### Density, volume per atom and density of states near the Fermi level of selected crystals that contain cobalt

Calculated values of density, volume per atom and density of states near the Fermi level are tabulated for 8 crystals that contain cobalt. The method is RPBE and the program Quantum ESPRESSO.

| crystal | structure | density (g/cm³) | volume per atom (Å³) | DOS within 0.2 eV of the Fermi level (states/eV per atom) |
|---|---|---|---|---|
| TaCo2Ru | P4/mmm | 12.57 | 13.21 | 1.07 |
| CoRu | CsCl type | 10.36 | 12.83 | 1.96 |
| Co2AgSn | Heusler | 9.36 | 15.28 | 1.40 |
| FeCo | CsCl type | 8.03 | 11.87 | 0.62 |
| MnCo | CsCl type | 7.93 | 11.92 | 0.97 |
| ZrCo2Si2 | I4/mmm | 6.41 | 13.75 | 0.53 |
| TiTaAl5Co | P4/mmm | 5.67 | 15.46 | 0.61 |
| TiNbAl5Co | P4/mmm | 4.49 | 15.48 | 0.68 |

The extremes of density of states near the Fermi level are CoRu with 1.96 states/eV per atom and ZrCo2Si2 with 0.53 states/eV per atom. The density of states near the Fermi level and the density tend to rise together. Compare TiNbAl5Co with ZrCo2Si2: the density of states near the Fermi level is 0.68 states/eV per atom and 0.53 states/eV per atom respectively, so TiNbAl5Co has the higher density of states near the Fermi level, yet its density is lower (4.49 g/cm³ against 6.41 g/cm³).